Maximum atomic spin moments of crystals of four elements

Using Quantum ESPRESSO with PBE, the maximum atomic spin moments were calculated for 10 crystals of four elements. The table below shows what came out. The crystal structures used here were relaxed beforehand with a different method, PBEsol. The column with the mean atomic mass is different from the others, because it depends only on the formula and not on any calculation.

\begin{tabular}{lrr}
\hline
crystal & max. spin moment of an atom (μB) & mean atomic mass (u) \\
\hline
Mn2Cu2BiAs (P4mm) & 3.66 & 86.81 \\
Co3NiSiPb (P3m1) & 0.91 & 78.46 \\
BaSr2Ru3O9 (P4/mmm) & 1.04 & 50.65 \\
Hf2TiVO8 (Cm) & 0.67 & 48.65 \\
Sr2NbRuO6 (P4/mmm) & 0.66 & 46.52 \\
Mn3InAuO8 (Cm) & 2.45 & 46.51 \\
La2AlFeO6 (Fm-3m) & 3.67 & 45.66 \\
Al4FeHgS8 (F-43m) & 3.16 & 44.35 \\
V2MnCuS7 (C2) & 3.03 & 40.44 \\
ScTiAl2O6 (P-3m1) & 0.70 & 24.28 \\
\hline
\end{tabular}

If we compare the maximum atomic spin moment with the mean atomic mass, no clear pattern appears. Knowing one of them here does not tell us much about the other. The crystal with the largest maximum atomic spin moment is La2AlFeO6 (3.67 μB), and the one with the smallest maximum atomic spin moment is Sr2NbRuO6 (0.66 μB). Mn2Cu2BiAs and La2AlFeO6 have nearly the same maximum atomic spin moment, 3.66 μB and 3.67 μB, but their mean atomic mass differs clearly: 86.81 u against 45.66 u. It is worth keeping in mind that these calculations do not show whether every crystal here can be made. Some are known only on paper.